The following 16 crystals that contain chromium were calculated with MACE-MPA-0 in MACE, and the table reports their elastic constant C33 and Debye temperature.

```json
[
  {"crystal": "Cr4BC (I422)", "C33 (GPa)": 539, "elastic Debye temperature (K)": 860.1},
  {"crystal": "TiCrC2 (R-3m)", "C33 (GPa)": 520, "elastic Debye temperature (K)": 859.0},
  {"crystal": "CrMo3N4 (P-3m1)", "C33 (GPa)": 772, "elastic Debye temperature (K)": 741.0},
  {"crystal": "NbCrMo2N4 (P-3m1)", "C33 (GPa)": 725, "elastic Debye temperature (K)": 707.4},
  {"crystal": "TiVCrN3 (P3m1)", "C33 (GPa)": 381, "elastic Debye temperature (K)": 682.2},
  {"crystal": "TiCrN2 (P6_3/mmc)", "C33 (GPa)": 401, "elastic Debye temperature (K)": 666.9},
  {"crystal": "VCrO3 (R32)", "C33 (GPa)": 283, "elastic Debye temperature (K)": 614.7},
  {"crystal": "HfCrC2 (P4/mmm)", "C33 (GPa)": 498, "elastic Debye temperature (K)": 588.9},
  {"crystal": "VCrWN3 (P3m1)", "C33 (GPa)": 468, "elastic Debye temperature (K)": 567.6},
  {"crystal": "CrAlNi6 (P4/mmm)", "C33 (GPa)": 250, "elastic Debye temperature (K)": 523.0},
  {"crystal": "TaCr3Si4 (R3)", "C33 (GPa)": 355, "elastic Debye temperature (K)": 494.2},
  {"crystal": "Hf4CrN5 (I4/m)", "C33 (GPa)": 420, "elastic Debye temperature (K)": 435.8},
  {"crystal": "NaCrS2 (R-3m)", "C33 (GPa)": 94, "elastic Debye temperature (K)": 419.8},
  {"crystal": "CrCoAsP (P3m1)", "C33 (GPa)": 193, "elastic Debye temperature (K)": 399.4},
  {"crystal": "Ta3CrC2 (P6_3/mmc)", "C33 (GPa)": 356, "elastic Debye temperature (K)": 385.7},
  {"crystal": "Cr2AlSbSe6 (R3)", "C33 (GPa)": 74, "elastic Debye temperature (K)": 251.3}
]
```

Crystals with a higher Debye temperature tend to have a higher elastic constant C33 as well, although the trend is not without exceptions. VCrO3 and Hf4CrN5 run counter to this tendency. VCrO3 has the higher Debye temperature of the two, 614.7 K against 435.8 K, but a lower elastic constant C33, 283 GPa against 420 GPa.